The table below lists outward shift of the neighbours, defect formation energy, maximum shift of a host atom and density of states near the Fermi level for 8 point defects in crystals that contain chromium. All values were calculated with PBEsol in VASP 6.6.1.

\begin{tabular}{lrrrrrr}
\hline
crystal & crystal structure & defect & mean outward shift of neighbours (Å) & defect formation energy (eV) & max. shift of a host atom (Å) & DOS within 0.4 eV of the Fermi level (states/eV per atom) \\
\hline
CrCS & Pmn2\_1 & C vacancy, cell of 23 atoms & -1.252 & -1.085 & 1.26 & 0.660 \\
NbCr2MoN2 & P4mm & N vacancy (next to 1 Cr, 4 Mo and 1 Nb), cell of 23 atoms & -0.122 & 1.084 & 0.18 & 0.497 \\
Cr2AlC & P6\_3/mmc & Cr vacancy, cell of 31 atoms & -0.075 & 2.000 & 0.08 & 0.747 \\
ZrCr2 & cubic Laves & Cr vacancy, cell of 23 atoms & -0.007 & 3.534 & 0.06 & 1.116 \\
CrB2 & P6/mmm & B vacancy, cell of 23 atoms & -0.060 & 0.035 & 0.06 & 0.600 \\
MnCrB2 & Amm2 & Cr vacancy, cell of 23 atoms & -0.042 & 2.862 & 0.06 & 0.815 \\
Cr3MoB4 & Amm2 & Cr vacancy (site 2 of 2), cell of 23 atoms & -0.031 & 2.724 & 0.05 & 0.554 \\
Cr2NiO4 & spinel & Cr-on-Ni antisite, cell of 28 atoms & -0.025 & -0.576 & 0.03 & 0.559 \\
\hline
\end{tabular}

Crystals with a larger maximum shift of a host atom tend to have a smaller outward shift of the neighbours. The Cr vacancy in ZrCr2 and the Cr vacancy in Cr3MoB4 go against this trend: the Cr vacancy in ZrCr2 has the larger maximum shift of a host atom of the two (0.06 Å against 0.05 Å), yet its outward shift of the neighbours is larger (-0.007 Å against -0.031 Å). Energies are given for neutral defects, where atoms are exchanged with the pure elements.